## Calculated maximum atomic spin moment and gap between filled and empty levels of point defects in crystals that contain antimony

The table below lists the maximum atomic spin moment and gap between filled and empty levels of 7 point defects in crystals that contain antimony, as calculated with PBE in SIESTA 5.4.2. The crystal structures used here had previously been relaxed with PBEsol.

```json
[
  {"crystal": "Ga5Sb2AsP2", "crystal structure": "Cm", "defect": "Ga-on-Sb antisite (site 2 of 2), cell of 30 atoms", "max. spin moment of an atom (μB)": 0.0, "gap between filled and empty levels (eV)": 0.000},
  {"crystal": "BiSbTe3", "crystal structure": "–", "defect": "14.3% Si, sheet", "max. spin moment of an atom (μB)": 0.2, "gap between filled and empty levels (eV)": 0.043},
  {"crystal": "Al3In2SbAs4", "crystal structure": "R3m", "defect": "As vacancy (site 3 of 4), cell of 29 atoms", "max. spin moment of an atom (μB)": 0.2, "gap between filled and empty levels (eV)": 0.000},
  {"crystal": "BaSb2O6", "crystal structure": "P-31m", "defect": "Sb vacancy, cell of 26 atoms", "max. spin moment of an atom (μB)": 0.7, "gap between filled and empty levels (eV)": 0.469},
  {"crystal": "Sb2S2IBr", "crystal structure": "–", "defect": "25% Se, sheet", "max. spin moment of an atom (μB)": 0.3, "gap between filled and empty levels (eV)": 0.028},
  {"crystal": "Na3SbO3", "crystal structure": "I-43m", "defect": "Na vacancy, cell of 27 atoms", "max. spin moment of an atom (μB)": 0.1, "gap between filled and empty levels (eV)": 0.062},
  {"crystal": "MnBiSbTe4", "crystal structure": "–", "defect": "Sn-doped, sheet, cell of 28 atoms", "max. spin moment of an atom (μB)": 4.4, "gap between filled and empty levels (eV)": 0.000}
]
```

No clear relation between maximum atomic spin moment and gap between filled and empty levels is apparent in this table.